## Outward shift of the neighbours, defect formation energy and maximum shift of a host atom for a set of point defects in crystals that contain chromium

We report the outward shift of the neighbours, defect formation energy and maximum shift of a host atom of 13 point defects in crystals that contain chromium, calculated at the PET-OMat-S level with UPET 0.3.1.

```
crystal    crystal structure                                               defect  mean outward shift of neighbours (Å)  defect formation energy (eV)  max. shift of a host atom (Å)
NaCrN2                 I-42d                  Na-on-Cr antisite, cell of 32 atoms                                  0.46                           2.1                            0.5
CrAgTe2                  R3m           Te vacancy (4-fold site), cell of 27 atoms                                  0.13                           2.4                            0.2
CrGeTe3                    –                  Te vacancy, sheet, cell of 29 atoms                                  0.01                           1.5                            0.7
ZrCr2N3               I4/mmm  N vacancy (next to 5 Cr and 1 Zr), cell of 23 atoms                                  0.07                           1.5                            0.1
NbCr2            cubic Laves                  Nb-on-Cr antisite, cell of 24 atoms                                  0.08                           0.9                            0.1
CrAuS2                  R-3m                          S vacancy, cell of 31 atoms                                 -0.46                           2.1                            1.8
Cr2AlC              P6_3/mmc                  Cr-on-Al antisite, cell of 32 atoms                                  0.00                           1.1                            0.0
CrSb2                 I4/mcm                  Sb-on-Cr antisite, cell of 24 atoms                                  0.14                           1.9                            0.2
Cr4AlCuS8              F-43m  S vacancy (next to 1 Al and 3 Cr), cell of 27 atoms                                 -0.10                           3.4                            0.4
ZnCr2Se4              spinel                         Se vacancy, cell of 27 atoms                                  0.25                           2.8                            0.7
Cr2WP3                 P-6m2                   P-on-Cr antisite, cell of 24 atoms                                  0.05                           3.4                            0.1
Cr2CuS4               spinel                         Cu vacancy, cell of 27 atoms                                 -0.04                           1.2                            0.1
TiCrC2                  R-3m                         Ti vacancy, cell of 27 atoms                                  0.00                           5.1                            0.2
```

We see no systematic dependence of outward shift of the neighbours on maximum shift of a host atom here.

Defect energies are for neutral defects, with atoms exchanged with the pure elements.